Table of minimum direct gap and mean nearest-neighbour distance for crystals that contain magnesium

For 15 crystals that contain magnesium, minimum direct gap and mean nearest-neighbour distance were computed using PBEsol in ABINIT 10.8.3, and the results are collected below. Unlike the other columns, the mean atomic mass needs no calculation, only the formula.

\begin{tabular}{lrrrr}
\hline
crystal & structure & minimum direct gap (eV) & mean atomic mass (u) & mean nearest-neighbour distance (Å) \\
\hline
CaMgC2O6 & R-3 & 5.483 & 18.4 & 1.4758 \\
CaMgFeH6 & F-43m & 1.477 & 14.0 & 1.7439 \\
MgZnO2 & P-6m2 & 2.009 & 30.4 & 2.0029 \\
Mg7ZnO8 & Cmmm & 3.864 & 22.7 & 2.0991 \\
MgZnO2 & C2/m & 2.375 & 30.4 & 2.1044 \\
MgO & rock salt & 4.651 & 20.2 & 2.1070 \\
MgAgF3 & cubic perovskite & 2.542 & 37.8 & 2.1208 \\
MgS3 & P-42\_1m & 1.774 & 30.1 & 2.1868 \\
Mg2CdS3 & I-4m2 & 2.354 & 42.9 & 2.4594 \\
MgZn2Te3 & I-4m2 & 1.449 & 89.6 & 2.6613 \\
NaMgAs & P4/nmm & 0.987 & 40.7 & 2.7796 \\
MgCdTe2 & P-4m2 & 1.420 & 98.0 & 2.7942 \\
MgCdTe2 & R3m & 1.273 & 98.0 & 2.7958 \\
CaMg2Sb2 & P-3m1 & 1.363 & 66.4 & 2.9165 \\
MgTe & rock salt & 2.228 & 76.0 & 2.9541 \\
\hline
\end{tabular}

Sorting by mean nearest-neighbour distance puts the crystals roughly, but not strictly, in order of rising mean atomic mass. Compare MgO with MgZnO2 (P-6m2). The mean nearest-neighbour distance of MgO is 2.1070 Å, that of MgZnO2 (P-6m2) 2.0029 Å, and yet the mean atomic mass of MgO (20.2 u) is lower than that of MgZnO2 (P-6m2) (30.4 u). The mean nearest-neighbour distance hardly separates NaMgAs (2.7796 Å) from MgCdTe2 (P-4m2) (2.7942 Å), yet the mean atomic mass does: 40.7 u against 98.0 u.